## Mean nearest-neighbour distance and surface energy of films with (111) faces

The table below lists the mean nearest-neighbour distance and surface energy of 11 films with (111) faces, all calculated with PET-OMAD-S in UPET.

```
crystal	crystal structure	film	mean nearest-neighbour distance (Å)	surface energy (J/m²)
Cu2O(111)	Pn-3m	10.0 Å	1.824	0.85
Rh2P(111)	antifluorite	15.8 Å	2.362	1.93
Al2Pt(111)	antifluorite	13.6 Å	2.521	1.20
Cu3Pt(111)	Cu3Au type	6.5 Å	2.555	1.66
Rb2WCl6(111)	Fm-3m	5.7 Å	2.583	0.08
Rh(111)	fcc	6.5 Å	2.615	2.13
Au(111)	bcc	8.6 Å	2.719	1.17
Nb(111)	bcc	10.5 Å	2.720	2.42
Mg2Ge(111)	antifluorite	18.4 Å	2.731	0.64
Pd(111)	fcc	9.1 Å	2.733	1.55
Pt(111)	fcc	9.2 Å	2.759	1.60
```

The surface energy and the mean nearest-neighbour distance do not seem to be connected in any clear way here. The largest mean nearest-neighbour distance we found belongs to Pt(111), at 2.759 Å. The smallest belongs to Cu2O(111), at 1.824 Å.